The densities of states near the Fermi level of crystals that contain silver

For 11 crystals that contain silver we tabulate the densities of states near the Fermi level. These are computed results, obtained with r2SCAN using the unnamed plane-wave code. Before these calculations, the structures were relaxed using PBEsol, which is not the method used for the values here. Bear in mind that the mean atomic mass is a property of the formula alone and not an output of the calculations.

| crystal | structure | DOS within 0.2 eV of the Fermi level (states/eV per atom) | mean atomic mass (u) |
|---|---|---|---|
| Ag4Pt | Immm | 0.29 | 125.31 |
| CuAgIr | P3m1 | 0.70 | 121.21 |
| Ag3Pd3Sn2 | Pm | 0.33 | 110.04 |
| AgSnAs | P4_2/mmc | 0.29 | 100.50 |
| CuAg2Sn | Pm | 0.26 | 99.50 |
| NiAg2Sn | P4/nmm | 0.42 | 98.29 |
| Ni3Ag3Sb2 | P4mm | 0.67 | 92.90 |
| CuAgRu | P3m1 | 0.86 | 90.83 |
| NiAg | I4_1/amd | 1.01 | 83.28 |
| NaAg2 | cubic Laves | 0.27 | 79.58 |
| CoAgGe2 | Pmn2_1 | 0.38 | 78.02 |

Sorting the crystals by mean atomic mass does not bring any clear order to the density of states near the Fermi level. For the density of states near the Fermi level, the extremes are NiAg (1.01 states/eV per atom) and CuAg2Sn (0.26 states/eV per atom), the former being the highest and the latter the lowest. Averaged over the 3 crystals that contain nickel, the density of states near the Fermi level is 0.70 states/eV per atom. For the remaining crystals it is 0.42 states/eV per atom.